**Calculated Poisson's ratio, elastic constant C44, longitudinal speed of sound and elastic constant C33 of crystals of space group P4mm**

For 14 crystals of space group P4mm, the Poisson's ratio, elastic constant C44, longitudinal speed of sound and elastic constant C33 were calculated with PET-MAD-S 1.6, using UPET, and are collected in the table. The synthesis of all of these crystals is not shown to be possible by such calculations. Some exist only on paper.

```
crystal,Poisson's ratio,C44 (GPa),longitudinal speed of sound (km/s),C33 (GPa)
Cs2Mg2SbP,0.1885,14,3.255,27
Zr2Ge2PI,0.1786,26,3.925,29
Na2Mg2SbP,0.2681,5,3.892,39
K2Ag2TeSe,0.2910,12,3.093,44
Ca4ZnBi,0.2313,20,3.697,63
Na2Mg2CS,0.2462,14,6.196,74
La2Ga4Pd3Ir,0.4257,25,3.687,145
Zr2Ge2PBr,0.2414,68,5.402,174
TiTaAlRh,0.3370,83,5.015,205
Zr2Ge2PCl,0.2503,68,5.809,205
NbAlPtRu,0.3524,92,4.998,283
Ta2NbRu4W,0.3974,32,4.446,285
Ta2Si3Ge,0.1704,177,5.769,350
Nb2W2CN,0.2802,126,5.978,484
```

At the top of the range in elastic constant C33 stands Nb2W2CN with 484 GPa. At the bottom stands Cs2Mg2SbP with 27 GPa. Crystals with a higher elastic constant C33 mostly have a higher elastic constant C44 as well.

An exception is seen for Na2Mg2CS and Zr2Ge2PI: Na2Mg2CS has the higher elastic constant C33 of the two (74 GPa against 29 GPa), yet its elastic constant C44 is lower (14 GPa against 26 GPa). A second departure is seen between Ta2NbRu4W and TiTaAlRh. The elastic constant C33 is higher for Ta2NbRu4W (285 GPa) than for TiTaAlRh (205 GPa), whereas the elastic constant C44 is lower for Ta2NbRu4W (32 GPa) than for TiTaAlRh (83 GPa). Averaged over the 3 crystals that contain niobium, the elastic constant C33 is 351 GPa. The remaining crystals average 123 GPa. The elastic constant C33 decreases steadily down the group in the series Zr2Ge2PCl 205 GPa, Zr2Ge2PBr 174 GPa, Zr2Ge2PI 29 GPa, in which only one element is varied.